## Mean nearest-neighbour distances of crystals of space group P3m1

Calculations with rev-vdW-DF2 in CP2K 2026.2 give the mean nearest-neighbour distances for the 16 crystals of space group P3m1 in the table below. The mean atomic mass column is read off the formula of each crystal and was not calculated.

```
crystal	mean atomic mass (u)	mean nearest-neighbour distance (Å)
HfTeSe	128.35	2.76
ZnCdTe2	108.25	2.74
W4Te7Se	142.29	2.73
WMo3Te6Se2	116.27	2.70
NbSnSe3S	80.10	2.67
TiMoTe3S	93.11	2.67
Ta2TeSe2S	113.25	2.60
WSnSe2S2	87.44	2.58
ZrPtSe3S	92.55	2.58
ZrSiSnS6	47.82	2.49
Si3Ge5	55.93	2.43
SiSnPbC	91.50	2.41
SiGe	50.36	2.40
HfTaNbC3	81.40	2.24
SnGeSiC	57.86	2.20
Si4Ge3Pb2C3	65.06	2.17
```

- There is a tendency for the mean atomic mass and the mean nearest-neighbour distance to rise together: crystals with a higher mean atomic mass usually have a larger mean nearest-neighbour distance.
- HfTaNbC3 and ZrSiSnS6 go against this. Although HfTaNbC3 has the higher mean atomic mass of the two (81.40 u and 47.82 u), its mean nearest-neighbour distance of 2.24 Å is smaller than the 2.49 Å of ZrSiSnS6.
- The mean nearest-neighbour distance is largest for HfTeSe, at 2.76 Å, and smallest for Si4Ge3Pb2C3, at 2.17 Å.